The lattice parameter a and band gap of crystals of space group P-6m2 that contain chlorine from calculation

The 11 crystals of space group P-6m2 that contain chlorine in the table were treated with PBEsol in the unnamed code, and their lattice parameter a and band gap are given as calculated.

```
crystal       a (Å)  band gap (eV)
Lu2Cl3F3      4.365           4.34
Na3BrCl2      3.944           3.85
Li2TaNbN2Cl2  3.053           0.00
Mg2BrCl3      4.324           2.85
LiTaNCl       3.044           0.00
ScCu2N2Cl     3.173           0.00
Li2AsCl       3.799           0.00
Y2Cl3F3       4.419           4.09
Li2TaNbP2Cl2  3.340           0.00
Ca2BrCl3      4.710           4.04
LiNbNCl       3.058           0.00
```

The smallest lattice parameter a, 3.044 Å, belongs to LiTaNCl, and the largest, 4.710 Å, to Ca2BrCl3. Crystals with a larger band gap tend to have a larger lattice parameter a as well.

One departure from this trend concerns Lu2Cl3F3 and Ca2BrCl3. Although the band gap of Lu2Cl3F3 is larger (4.34 eV versus 4.04 eV), its lattice parameter a is smaller (4.365 Å versus 4.710 Å). The 4 crystals that contain nitrogen have a mean lattice parameter a of 3.082 Å, the others one of 4.129 Å.